Using PBEsol as implemented in the unnamed plane-wave code, the elastic constant C33, basal-plane Drude plasma energy and c-axis product of resistivity and mean free path were calculated for 15 crystals of space group P3m1. The results are shown below.

```
crystal,C33 (GPa),basal-plane Drude plasma energy (eV),c-axis product of resistivity and mean free path (×10⁻¹⁶ Ω m²)
WMoN2,681,4.57,6.9
ZrHfRuN3,434,4.58,10.1
ZrNbSi,221,4.84,19.3
Cu2AuSn,144,8.39,8.8
WGeC2,452,3.80,20.9
HfWN,471,4.89,12.5
MoSi2C3,475,2.94,99.6
Al2CuAu,221,6.86,11.4
AgIrRuMo,400,6.83,14.7
CuAuPdSn2,190,6.50,19.0
TiTaMoP3,393,1.75,21.6
InNiAuSn,195,7.72,15.1
Ti2AlPt,305,4.19,46.5
TiMoN,445,4.79,10.7
CuAgRhIr,328,6.01,10.4
```

The highest elastic constant C33 in the table is that of WMoN2, at 681 GPa. At the other end stands Cu2AuSn, with 144 GPa. Crystals with a higher basal-plane Drude plasma energy mostly have a lower elastic constant C33.

Not every pair follows this. Although HfWN has a higher basal-plane Drude plasma energy than TiTaMoP3 (4.89 eV against 1.75 eV), its elastic constant C33 is higher (471 GPa against 393 GPa). Of the crystals in the table, 4 contain gold. Their mean elastic constant C33 is 188 GPa, compared with 419 GPa for all the others. ZrNbSi and HfWN have nearly the same basal-plane Drude plasma energy (4.84 eV and 4.89 eV), but clearly different elastic constants C33 (221 GPa and 471 GPa).